Crystals of space group R3m: effective electron mass, band gap, effective hole mass and mean nearest-neighbour distance

Each row of the table is one of 6 crystals of space group R3m. The columns give the effective electron mass, band gap, effective hole mass and mean nearest-neighbour distance. These are results of PW91 calculations in VASP 6.6.1.

\begin{tabular}{lrrrr}
\hline
crystal & electron mass (mₑ) & band gap (eV) & hole mass (mₑ) & mean nearest-neighbour distance (Å) \\
\hline
Al3In2Sb5 & 0.030 & 0.34 & 0.1 & 2.727 \\
GeTe & 0.266 & 0.58 & 0.2 & 2.859 \\
LiBS2 & 0.491 & 1.07 & 0.8 & 1.972 \\
Al2AsP & 0.328 & 1.42 & 0.3 & 2.409 \\
AlBiO3 & 0.318 & 2.49 & 1.4 & 1.958 \\
Al2O3 & 0.359 & 4.06 & 0.8 & 1.882 \\
\hline
\end{tabular}

- The mean nearest-neighbour distance ranges from 1.882 Å for Al2O3 to 2.859 Å for GeTe.
- The band gap and the mean nearest-neighbour distance tend to move in opposite directions. There may be exceptions.
- Not every pair follows the trend. For GeTe, the band gap is 0.58 eV and the mean nearest-neighbour distance is 2.859 Å. For Al3In2Sb5, they are 0.34 eV and 2.727 Å. So GeTe has the larger band gap but the larger mean nearest-neighbour distance.